## Crystals that contain magnesium: band gaps

This table gives the band gaps of 9 crystals that contain magnesium as calculated with r2SCAN+rVV10 in the unnamed plane-wave code. The geometries come from a prior relaxation with PBE, a method other than the one used for the properties. The mean atomic mass is given for reference and is obtained from the formula alone.

| crystal | band gap (eV) | mean atomic mass (u) |
|---|---|---|
| MgCdTe2 (R3m) | 1.71 | 98 |
| MgSnBi2O6 (Cm) | 3.15 | 66 |
| Mg3CdGe4O8 (Pm) | 1.74 | 38 |
| MgZn2O3 (P-3m1) | 2.35 | 34 |
| MgZn2O3 (P2/m) | 1.89 | 34 |
| MgZn2O3 (P2_1/m) | 2.32 | 34 |
| MgZnO2 (P3m1) | 2.16 | 30 |
| MgMnF4 (P4/mmm) | 3.32 | 26 |
| MgBe3O4 (Amm2) | 5.89 | 14 |

The mean atomic mass and the band gap move mostly in opposite directions: a higher mean atomic mass usually goes with a smaller band gap. MgSnBi2O6 and MgZn2O3 (P2/m) go against this tendency: MgSnBi2O6 has the higher mean atomic mass (66 u against 34 u), yet its band gap is larger, 3.15 eV against 1.89 eV. The largest band gap in this set belongs to MgBe3O4 (5.89 eV) and the smallest to MgCdTe2 (1.71 eV).